# Indium-doped crystals: distance to the site's neighbours, maximum atomic spin moment, change in volume per atom and maximum gap near the Fermi level

For 7 indium-doped crystals, the distance to the site's neighbours, maximum atomic spin moment, change in volume per atom and maximum gap near the Fermi level were computed at the PBEsol level with VASP 6.6.1. The results are collected in the table.

| crystal | crystal structure | defect | mean distance to neighbours (Å) | max. spin moment of an atom (μB) | change in volume (%) | max. gap near the Fermi level (eV) |
|---|---|---|---|---|---|---|
| ZrHfO4 | P2_1/m | In-doped, cell of 24 atoms | 2.22 | 0.38 | 1.2 | 3.956 |
| Cs2PdCl4 | P4/mmm | In-doped, cell of 28 atoms | 2.63 | 0.31 | 2.1 | 1.396 |
| Mg3Pb3SeS5 | P3m1 | In-doped, cell of 48 atoms | 2.88 | 0.23 | -0.6 | 0.528 |
| Mg2SiO4 | spinel | In-doped, cell of 28 atoms | 2.02 | 0.16 | 6.4 | 3.692 |
| CdSi2SnO7 | C2 | In-doped, cell of 33 atoms | 2.03 | 0.14 | 3.8 | 2.373 |
| Mg2SiSnN4 | I-4 | In-doped, cell of 32 atoms | 2.11 | 0.12 | 3.9 | 1.698 |
| ZrHf3O8 | Pmm2 | In-doped, cell of 24 atoms | 2.10 | 0.12 | 1.7 | 3.946 |

The largest change in volume per atom in the table is found for In-doped Mg2SiO4 (6.4 %), the smallest for In-doped Mg3Pb3SeS5 (-0.6 %). Crystals with a larger change in volume per atom tend to have a smaller distance to the site's neighbours. This tendency is not followed by In-doped Cs2PdCl4 and In-doped ZrHfO4. Although In-doped Cs2PdCl4 has the larger change in volume per atom (2.1 % against 1.2 %), its distance to the site's neighbours is larger (2.63 Å against 2.22 Å). A mean change in volume per atom of 4.7 % is found for the 3 crystals that contain silicon, compared with 1.1 % for the remainder.